**Fermi velocity and net spin moment per atom of crystals that contain aluminium: calculated values**

Listed below are 13 crystals that contain aluminium with their Fermi velocity and net spin moment per atom, calculated in Quantum ESPRESSO 7.5 at the LDA level. Structural relaxation was done in advance, with PBEsol. The column of mean atomic mass is derived from the formula alone.

```
crystal   structure  mean Fermi velocity (×10⁵ m/s)  mean atomic mass (u)  net moment per atom (μB)
MnAlAu2     Heusler                             7.8                 119.0                     0.941
MnAlPt2     Heusler                             6.0                 118.0                     1.016
AlFePtRh       Pmmm                             2.5                  95.2                     0.939
AlCo2Pt      I4/mmm                             2.5                  85.0                     0.673
MnAlCd2     Heusler                             4.0                  76.7                     0.866
AlFePdRh       Pmmm                             2.7                  73.0                     0.837
AlCoCuRu       P4mm                             2.5                  62.6                     0.360
AlCoCu2        P4mm                             3.4                  53.3                     0.010
MnAlCo2     Heusler                             1.5                  49.9                     1.003
MnAlFe2     Heusler                             1.1                  48.4                     0.506
Al2CoCu      P4/mmm                             4.4                  44.1                     0.000
AlCo           R-3m                             3.3                  43.0                     0.245
Al3Co          R-3m                             4.8                  35.0                     0.097
```

Of all entries, MnAlPt2 has the largest net spin moment per atom (1.016 μB) and Al2CoCu the smallest net spin moment per atom (0.000 μB). Ordering the crystals by net spin moment per atom shows that the mean atomic mass is generally higher where the net spin moment per atom is larger. The tendency does not hold for MnAlCo2 compared with AlCo2Pt. Although the net spin moment per atom of MnAlCo2 is larger, at 1.003 μB against 0.673 μB, its mean atomic mass of 49.9 u is lower than the 85.0 u of AlCo2Pt. MnAlPt2 and MnAlCo2 have nearly the same net spin moment per atom (1.016 μB and 1.003 μB) but clearly different mean atomic masses (118.0 u and 49.9 u).

Not all of these crystals are necessarily possible to make. Calculations of this type cannot decide that, and some exist only on paper.